## The band gaps of crystals that contain tellurium

Calculations with mBJ in VASP have given us the band gaps of 8 crystals that contain tellurium, which are set out in the table below. Before these calculations, the crystal structures had been relaxed with PBEsol. No calculation stands behind the mean atomic mass, which we obtained from the formula of each crystal.

| crystal | structure | band gap (eV) | mean atomic mass (u) |
|---|---|---|---|
| Na2Sb2TeSe3 | Pm | 1.2 | 82 |
| SnPb2TeS2 | Immm | 0.3 | 121 |
| SnPbTeS | Cm | 0.2 | 121 |
| Bi2Sb2Te5Se | Cm | 0.4 | 138 |
| Pb2TeS | P4/mmm | 0.4 | 144 |
| Pb4TeSe3 | C2/m | 0.9 | 149 |
| Pb2TeSe | Pmc2_1 | 0.7 | 155 |
| Pb2TeSe | P4/mmm | 0.5 | 155 |

No consistent trend links the mean atomic mass to the band gap across these crystals. Of all the entries, Na2Sb2TeSe3 shows the largest band gap, namely 1.2 eV, and SnPbTeS the smallest, namely 0.2 eV.